## Minimum optical phonon frequency and maximum zone-centre phonon frequency without LO shift of crystals that contain manganese

We look at the minimum optical phonon frequency and maximum zone-centre phonon frequency without LO shift of 14 crystals that contain manganese. The numbers are calculated, not measured. The method is PBEsol, and the program is VASP.

| crystal | min. optical phonon at Γ (cm⁻¹) | max. phonon at Γ, no LO shift (cm⁻¹) |
|---|---|---|
| YMnGa (P4/nmm) | 106.7 | 242 |
| MnInNiRh (Pmmm) | 114.4 | 246 |
| MnGaNiRh (Pmmm) | 138.3 | 270 |
| ScTaMnCo (P4mm) | 109.2 | 289 |
| Mn3Ge (Cu3Au type) | 183.2 | 306 |
| MnFeNi2 (P4/mmm) | 209.8 | 311 |
| MnCdCoSi (P4mm) | 110.8 | 385 |
| SmMn2Si2 (I4/mmm) | 152.7 | 389 |
| MnNiF4 (Cmmm) | 65.7 | 441 |
| MnRuP2 (P2_1/m) | 117.6 | 456 |
| MgMnO2 (R-3m) | 153.1 | 515 |
| YMnC (P4/nmm) | 99.6 | 566 |
| ZrTiMn2O6 (R3) | 149.7 | 626 |
| MnSiO3 (R-3) | 173.2 | 761 |

In this table, knowing the minimum optical phonon frequency of a crystal tells us little about its maximum zone-centre phonon frequency without LO shift. The highest maximum zone-centre phonon frequency without LO shift in the table is that of MnSiO3. The lowest is that of YMnGa.